Summary of calculated band gap and effective electron mass in crystals that contain bismuth

We calculated the band gap and effective electron mass of 7 crystals that contain bismuth with PBE, using GPAW 26.7.0, and collect the results here.

```
crystal,structure,band gap (eV),electron mass (mₑ)
BaNb2Bi2O11,R-3m,0.76,0.35
LiBiSe2,R-3m,0.98,0.18
NaBiSe2,Fd-3m,1.37,0.24
ScBiSO2,I4mm,1.66,0.50
LaTiBiO6,P312,1.76,0.61
Ga2InBiO6,R3,1.84,0.65
TaCd2BiO6,R-3,1.96,0.44
```

There is a tendency for the effective electron mass and the band gap to rise together, so a larger effective electron mass usually comes with a larger band gap. One exception is LaTiBiO6, with an effective electron mass of 0.61 mₑ and a band gap of 1.76 eV, compared with TaCd2BiO6, with an effective electron mass of 0.44 mₑ and a band gap of 1.96 eV. Its effective electron mass is larger, but its band gap is smaller. The band gap is largest for TaCd2BiO6, with 1.96 eV, and smallest for BaNb2Bi2O11, with 0.76 eV. Band gaps calculated with PBE are usually smaller than measured ones.